# Longitudinal speed of sound, volume per atom and density calculated for crystals of two elements

The table below gives the longitudinal speed of sound, volume per atom and density for 11 crystals of two elements. All values were obtained from MACE-MPA-0 calculations carried out in MACE.

\begin{tabular}{lrrrr}
\hline
crystal & structure & longitudinal speed of sound (km/s) & volume per atom (Å³) & density (g/cm³) \\
\hline
Ru3O8 & Cmmm & 7.9 & 11.22 & 5.8 \\
CrMo3 & Fm-3m & 6.8 & 14.68 & 9.6 \\
HfO2 & fluorite & 6.1 & 10.88 & 10.7 \\
NbNi4 & I4/m & 6.0 & 12.21 & 8.9 \\
PdSi & Pnma & 5.4 & 14.71 & 7.6 \\
Fe4Pd & R-3m & 5.3 & 12.75 & 8.6 \\
Ni2Pd & Immm & 5.3 & 12.54 & 9.9 \\
AgRh3 & P4/mmm & 4.8 & 15.04 & 11.5 \\
Ge7C & Amm2 & 4.6 & 20.19 & 5.4 \\
NiTe & NiAs type & 4.1 & 18.74 & 8.3 \\
SiSe2 & I-42d & 3.4 & 27.53 & 3.7 \\
\hline
\end{tabular}

A higher longitudinal speed of sound is, for most of the crystals, accompanied by a smaller volume per atom. This trend is not without exceptions. CrMo3 has a higher longitudinal speed of sound than NbNi4 (6.8 km/s against 6.0 km/s), yet its volume per atom is larger (14.68 Å³ against 12.21 Å³). Among the crystals considered, Ru3O8 has the highest longitudinal speed of sound (7.9 km/s), whereas SiSe2 has the lowest longitudinal speed of sound (3.4 km/s).